**Results for crystals that contain indium: mean nearest-neighbour distance and bulk modulus**

For 16 crystals that contain indium, mean nearest-neighbour distance and bulk modulus were calculated with PET-OMat-S using UPET 0.3.1. The results are given below.

| crystal | mean nearest-neighbour distance (Å) | bulk modulus (GPa) |
|---|---|---|
| Sc5In2N7 (C2/m) | 2.24 | 180.95 |
| ScInN2 (Pmmn) | 2.26 | 177.38 |
| Al3GaIn2N6 (Cm) | 1.95 | 158.81 |
| YInN2 (P-3m1) | 2.40 | 154.73 |
| Y5InN6 (C2/m) | 2.42 | 149.48 |
| MnCr3GaIn (P4mm) | 2.49 | 130.85 |
| AlGaInP3 (P3m1) | 2.42 | 70.12 |
| Al2In3P5 (I-4m2) | 2.48 | 67.66 |
| BaInCuH6 (F-43m) | 1.95 | 49.47 |
| Al2In3Sb3P2 (Imm2) | 2.63 | 49.09 |
| GaIn3Sb3N (Pm) | 2.45 | 44.08 |
| AlIn3Cu2Au2Te8 (C2) | 2.68 | 43.59 |
| In3SbAs2 (Imm2) | 2.71 | 42.83 |
| CaAlIn (P-4m2) | 3.03 | 41.34 |
| CsRbInAgCl6 (F-43m) | 2.82 | 24.81 |
| LiInTe2 (I-42d) | 2.80 | 22.65 |

The largest value of bulk modulus is found for Sc5In2N7, the smallest for LiInTe2. The two values are 180.95 GPa and 22.65 GPa. In general, where the bulk modulus is higher, the mean nearest-neighbour distance is smaller. Compare Y5InN6 (bulk modulus 149.48 GPa, mean nearest-neighbour distance 2.42 Å) with BaInCuH6 (bulk modulus 49.47 GPa, mean nearest-neighbour distance 1.95 Å). Here the crystal with the higher bulk modulus has the larger mean nearest-neighbour distance.